My calculations with PET-MAD-S 1.6 in UPET 0.3.1 gave the mean nearest-neighbour distance and formation energy of the 11 crystals of space group C2/m that contain phosphorus shown in the table. The mean atomic mass in the table is not a result of my calculations. It follows directly from the formula of each crystal.

| crystal | mean nearest-neighbour distance (Å) | formation energy (eV/atom) | mean atomic mass (u) |
|---|---|---|---|
| GaIn2Sb2P | 2.628 | 0.004 | 95.64 |
| Ga6SbPTe4 | 2.739 | -0.150 | 90.12 |
| BaSrCd4P4 | 2.753 | -0.759 | 79.85 |
| LaPb2PS6 | 2.439 | -0.749 | 77.66 |
| Ga6SbPSe4 | 2.628 | -0.291 | 73.91 |
| K4AgAuP2 | 2.873 | -0.536 | 65.40 |
| Ga6SbPS4 | 2.532 | -0.353 | 58.28 |
| MoP2 | 2.400 | -0.531 | 52.63 |
| NbP2 | 2.455 | -0.761 | 51.62 |
| AgPS3 | 2.154 | -0.271 | 47.00 |
| AlBP2 | 2.009 | -0.058 | 24.93 |

When I compared the mean nearest-neighbour distance with the mean atomic mass, a larger mean nearest-neighbour distance was most of the time linked to a higher mean atomic mass. For K4AgAuP2 and GaIn2Sb2P, the relation is reversed. The mean nearest-neighbour distance of K4AgAuP2 is larger (2.873 Å against 2.628 Å), but its mean atomic mass is lower (65.40 u against 95.64 u). At the top of the range for mean nearest-neighbour distance is K4AgAuP2 with 2.873 Å, and at the bottom is AlBP2 with 2.009 Å.